For 10 crystals that contain zirconium I computed band gaps at the HSE06@PBE level in GPAW 26.7.0. The table gives the values. For the structures, I used those obtained earlier by relaxation with r2SCAN. I did not calculate the mean atomic mass. It is taken from the formula of each crystal.

| crystal | structure | mean atomic mass (u) | band gap (eV) |
|---|---|---|---|
| ZrGeO4 | R-3m | 38 | 6.28 |
| Zr2AlAgO6 | Pmm2 | 41 | 3.12 |
| ZrHfPb2O6 | R3m | 78 | 4.10 |
| ZrSe2 | Pca2_1 | 83 | 1.53 |
| ZrAl2PbO6 | R32 | 45 | 3.63 |
| ZrWO5 | I4mm | 51 | 3.20 |
| ZrSiGe2O8 | Pm | 33 | 3.50 |
| ZrSnPb2O6 | Pm | 72 | 3.66 |
| ZrHfO4 | I-4m2 | 56 | 6.00 |
| La2Zr2O7 | Fd-3m | 52 | 5.78 |

Within this set, the band gap does not follow the mean atomic mass in any recognizable manner. The largest band gap in the table belongs to ZrGeO4 (6.28 eV), the smallest to ZrSe2 (1.53 eV).